# Calculated maximum shift of a host atom and outward shift of the neighbours of point defects in crystals that contain germanium

Listed below are 6 point defects in crystals that contain germanium. For each, the maximum shift of a host atom and outward shift of the neighbours were calculated with Tersoff, using LAMMPS 22 Jul 2025.

```
crystal  crystal structure                                             defect  max. shift of a host atom (Å)  mean outward shift of neighbours (Å)
Si3Ge7                 R3m  Si-on-Ge antisite (site 5 of 7), cell of 30 atoms                          0.036                                 −0.03
Si5Ge3                 R3m  Si-on-Ge antisite (site 1 of 3), cell of 32 atoms                          0.037                                 −0.03
SiGe7               Pmn2_1  Si-on-Ge antisite (site 5 of 7), cell of 32 atoms                          0.034                                 −0.03
SiGe                  Iba2                Ge-on-Si antisite, cell of 32 atoms                          0.047                                  0.04
Ge                P6_3/mmc         Ge vacancy (site 2 of 2), cell of 31 atoms                          0.113                                  0.09
Si3Ge                   Cm         Si vacancy (site 2 of 9), cell of 23 atoms                          0.167                                  0.14
```

In most cases, the crystal with the larger outward shift of the neighbours also has the larger maximum shift of a host atom. Some pairs break this pattern.